None of the values below were measured. The effective hole mass and band gap of these 9 crystals that contain indium were calculated with mBJ in VASP. The atoms sit where a prior relaxation with PBEsol placed them. Unlike the other columns, the mean atomic mass needs no calculation, since the formula alone fixes it.

| crystal | hole mass (mₑ) | band gap (eV) | mean atomic mass (u) |
|---|---|---|---|
| AlInSe3 (R-3c) | 0.18 | 0.71 | 75.7 |
| Al2InSbP2 (I-4m2) | 0.30 | 1.64 | 58.7 |
| Al3InAs2P2 (Pmm2) | 0.35 | 1.85 | 50.9 |
| AlGaIn2Te6 (P1) | 0.47 | 1.15 | 109.2 |
| GaInTl2Se4 (I-42m) | 0.50 | 1.06 | 113.6 |
| Cs2GaInSe4 (I-42m) | 0.79 | 2.83 | 95.8 |
| Rb2GaInSe4 (I-42m) | 0.84 | 2.95 | 83.9 |
| K2GaInSe4 (I-42m) | 0.96 | 2.91 | 72.3 |
| GaInP2N4O2 (P1) | 2.29 | 4.09 | 33.5 |

Looking at effective hole mass alone, GaInP2N4O2 leads with 2.29 mₑ, and AlInSe3 trails with 0.18 mₑ. Where the band gap is larger, the effective hole mass is mostly larger too. Al2InSbP2 and GaInTl2Se4 go against this tendency. Al2InSbP2 has the larger band gap (1.64 eV against 1.06 eV), yet its effective hole mass is smaller than that of GaInTl2Se4: 0.30 mₑ compared with 0.50 mₑ. On average, the effective hole mass comes to 0.32 mₑ for the 4 crystals that contain aluminium, and to 1.08 mₑ for the rest.